## Table of mean nearest-neighbour distance and surface energy for films with (0001) faces

Calculations with PET-OMat-S+D3(BJ) in UPET gave the mean nearest-neighbour distance and surface energy of 10 films with (0001) faces, which are collected in this table.

```
crystal	crystal structure	film	mean nearest-neighbour distance (Å)	surface energy (J/m²)
Si3N4(0001)	P6_3/m	7.3 Å	1.68	3.1
B6As(0001)	R-3m	7.9 Å	1.74	3.3
Ge3N4(0001)	P6_3/m	4.7 Å	1.80	2.3
Al2O3(0001)	R-3c	8.8 Å	1.80	2.0
Rh2O3(0001)	R-3c	4.7 Å	1.93	1.4
Sc2O3(0001)	P-3m1	16.6 Å	2.11	0.8
Lu2O3(0001)	P-3m1	11.5 Å	2.21	1.1
Gd2O3(0001)	P-3m1	17.5 Å	2.31	1.1
LaCl3(0001)	P6_3/m	6.6 Å	2.79	0.5
CaMg2Bi2(0001)	P-3m1	7.6 Å	2.91	0.7
```

The calculated surface energy was highest for B6As(0001) (3.3 J/m²) and lowest for LaCl3(0001) (0.5 J/m²). Crystals with a larger mean nearest-neighbour distance mostly had a lower surface energy. One counterexample was Gd2O3(0001), whose mean nearest-neighbour distance of 2.31 Å was larger than that of Sc2O3(0001), at 2.11 Å. Its surface energy, 1.1 J/m², was nevertheless higher than the 0.8 J/m² found for Sc2O3(0001).